# Computed mean nearest-neighbour distance and bulk modulus across crystals of space group Cm

We calculated the mean nearest-neighbour distance and bulk modulus for 7 crystals of space group Cm using PET-OMAD-S in UPET, and the results are gathered in the table.

```
crystal,mean nearest-neighbour distance (Å),bulk modulus (GPa)
Al4GaInP6,2.37,78.97
ZrHfTi2Si8,2.52,131.03
Hf5Nb,3.03,103.45
SiGe9,2.43,66.69
GaInSb2,2.69,43.62
TaNb3Al8,2.69,129.22
W2MoSi5Ge,2.59,206.27
```

At 206.27 GPa, W2MoSi5Ge tops the table in bulk modulus, while GaInSb2 sits at the bottom with 43.62 GPa. The mean nearest-neighbour distance does not appear to depend in any clear way on the bulk modulus for these crystals.